### Calculated surface energy and mean nearest-neighbour distance for films that contain carbon

I ran 18 films that contain carbon through UPET at the PET-OMAD-S level. The table gives their surface energy and mean nearest-neighbour distance.

| crystal | crystal structure | film | surface energy (J/m²) | mean nearest-neighbour distance (Å) |
|---|---|---|---|---|
| Si2C(010) | C2/m | 6.5 Å | 1.5 | 1.739 |
| Ti3MoSi2C6(100) | C2 | 14.5 Å | 1.7 | 1.914 |
| Si3GeSn2C4(11-20) | P3m1 | 3.4 Å | 1.1 | 1.919 |
| HfSiC2(11-20) | R3m | 5.0 Å | 1.7 | 1.923 |
| WC(001) | Cmcm | 4.5 Å | 3.6 | 1.996 |
| SnGeSiC(11-20) | R3m | 3.8 Å | 1.0 | 2.002 |
| TiWC(11-20) | P3m1 | 6.0 Å | 3.6 | 2.049 |
| Si2Ge3C(11-20) | P3m1 | 3.7 Å | 0.8 | 2.106 |
| Hf3TiC2N2(110) | P4mm | 4.5 Å | 1.6 | 2.114 |
| Nb2CN(100) | Imm2 | 7.4 Å | 2.8 | 2.121 |
| Zr3Ti2VC6(010) | C2/m | 4.8 Å | 3.6 | 2.123 |
| TiNbC2(110) | P4/mmm | 8.8 Å | 1.7 | 2.127 |
| HfNbCN(11-20) | R3m | 9.5 Å | 3.0 | 2.144 |
| Zr2NbC2N(10-10) | P-3m1 | 8.4 Å | 3.5 | 2.147 |
| Hf4NbC3N2(010) | Imm2 | 6.8 Å | 1.7 | 2.206 |
| Zr3Hf2C2N3(010) | Immm | 6.8 Å | 1.6 | 2.230 |
| Y2C(11-20) | R-3m | 7.2 Å | 1.1 | 2.253 |
| Zr2AlC(10-10) | P6_3/mmc | 5.7 Å | 2.1 | 2.350 |

I see no clear link between surface energy and mean nearest-neighbour distance in this table. For mean nearest-neighbour distance, Zr2AlC(10-10) is at the top with 2.350 Å. Si2C(010) is at the bottom with 1.739 Å.